The following values of the elastic constant C12, shear modulus and lattice parameter a refer to 7 crystals with the rock-salt structure that contain iodine and were obtained from PET-OMAD-S calculations performed with UPET.

```
crystal  C12 (GPa)  shear modulus (GPa)  a (Å)
CsI           2.64                    4  7.631
TlI           2.82                    6  6.872
RbI           3.56                    5  7.295
KI            4.42                    5  7.006
NaI           6.21                    9  6.409
LiI          11.52                   15  5.898
AgI          29.22                   12  5.986
```

- Taken as a whole, the data suggest that a higher elastic constant C12 is usually accompanied by a smaller lattice parameter a.
- One departure from this pattern concerns RbI and TlI. The elastic constant C12 of RbI is higher (3.56 GPa against 2.82 GPa), while its lattice parameter a is larger (7.295 Å against 6.872 Å).
- At the upper end of the elastic constant C12 values stands AgI, with 29.22 GPa. At the lower end stands CsI, with 2.64 GPa.